# Crystals of four elements: calculated formation energy, band gap on the k-point mesh and volume per atom

The values below are formation energy, band gap on the k-point mesh and volume per atom of 8 crystals of four elements, computed with PBE+U as implemented in VASP 6.6.1. Gaps under 0.1 eV are given as zero.

| crystal | structure | formation energy (eV/atom) | gap on the k-point mesh (eV) | volume per atom (Å³) |
|---|---|---|---|---|
| Na3CoAg3O4 | P6_3mc | -0.87 | 0.0 | 14.3 |
| Mn3Ag2BiO8 | R-3m | -1.45 | 0.0 | 12.9 |
| V2Cu2TeO6 | C2/m | -1.62 | 0.9 | 14.2 |
| Cs2Ni2Bi2O7 | P-3m1 | -1.36 | 2.0 | 21.7 |
| Sc3VSiO9 | P6_3 | -3.31 | 2.3 | 11.2 |
| LiCrHgF6 | P-31c | -2.66 | 2.6 | 13.1 |
| ZrZnNiO4 | C2 | -2.37 | 3.0 | 12.2 |
| NaNi2BiF8 | I422 | -2.54 | 3.8 | 13.2 |

The largest volume per atom in the table belongs to Cs2Ni2Bi2O7 (21.7 Å³), the smallest to Sc3VSiO9 (11.2 Å³). Crystals with a larger volume per atom mostly have a higher formation energy as well, though not without exception. LiCrHgF6 has a larger volume per atom than ZrZnNiO4 (13.1 Å³ against 12.2 Å³), yet its formation energy is lower: -2.66 eV/atom against -2.37 eV/atom. The formation energy of Mn3Ag2BiO8 is -1.45 eV/atom and that of LiCrHgF6 is -2.66 eV/atom, although their volume per atom is nearly the same: 12.9 Å³ against 13.1 Å³.